# Calculated surface energy and mean nearest-neighbour distance for films with (11-20) faces

Calculated data: surface energy and mean nearest-neighbour distance of 7 films with (11-20) faces. Method: MACE-MPA-0. Program: MACE 0.3.16.

| crystal | crystal structure | film | surface energy (J/m²) | mean nearest-neighbour distance (Å) |
|---|---|---|---|---|
| In3SbAs2(11-20) | P3m1 | 4.4 Å | 0.35 | 2.66 |
| LaCuO3(11-20) | R-3c | 8.2 Å | 0.80 | 1.99 |
| GaCuO2(11-20) | P6_3/mmc | 5.9 Å | 0.82 | 1.87 |
| CaSb2O6(11-20) | P-31m | 7.9 Å | 1.28 | 2.02 |
| AuPt(11-20) | WC type | 9.7 Å | 1.32 | 2.72 |
| ScAlO3(11-20) | R-3 | 10.2 Å | 1.36 | 1.91 |
| ZrHfNbN3(11-20) | P3m1 | 6.4 Å | 2.18 | 2.14 |

No clear trend connects surface energy with mean nearest-neighbour distance for these crystals. The surface energy of ZrHfNbN3(11-20) is 2.18 J/m², the highest here. The surface energy of In3SbAs2(11-20) is 0.35 J/m², the lowest here.